# Calculated degree of spin polarisation near the Fermi level and net spin moment per atom of crystals that contain nickel

This section records the degree of spin polarisation near the Fermi level and net spin moment per atom calculated for 8 crystals that contain nickel. All values came from rMS-RPBEl calculations carried out in VASP. The crystal structures had been relaxed with PBEsol before these calculations were made.

| crystal | structure | degree of spin polarisation (%) | net moment per atom (μB) |
|---|---|---|---|
| Ni2Pd | CdI2 type | 71.4 | 0.607 |
| SrMnNiAs2 | I-4m2 | 59.1 | 0.607 |
| SrVNiAs2 | I-4m2 | 38.6 | 0.233 |
| Co2NiRh | Pmm2 | 34.2 | 1.279 |
| MnAlNiIr | Pmmm | 29.0 | 1.114 |
| MnAlNiAu | Pmmm | 24.2 | 1.009 |
| MnAlNiRh | Pmmm | 21.9 | 1.138 |
| FeCoNiPt | Pmmm | 17.9 | 1.449 |

The highest degree of spin polarisation near the Fermi level in the table was that of Ni2Pd (71.4 %), and the lowest was that of FeCoNiPt (17.9 %). A lower degree of spin polarisation near the Fermi level was usually found in the crystals whose net spin moment per atom was larger. One exception was Co2NiRh, whose net spin moment per atom of 1.279 μB was larger than the 1.009 μB of MnAlNiAu, while its degree of spin polarisation near the Fermi level, 34.2 %, was higher than that of MnAlNiAu, 24.2 %. For the 3 crystals in the table that contain aluminium, the degree of spin polarisation near the Fermi level averaged 25.0 %. The remaining crystals averaged 44.2 %.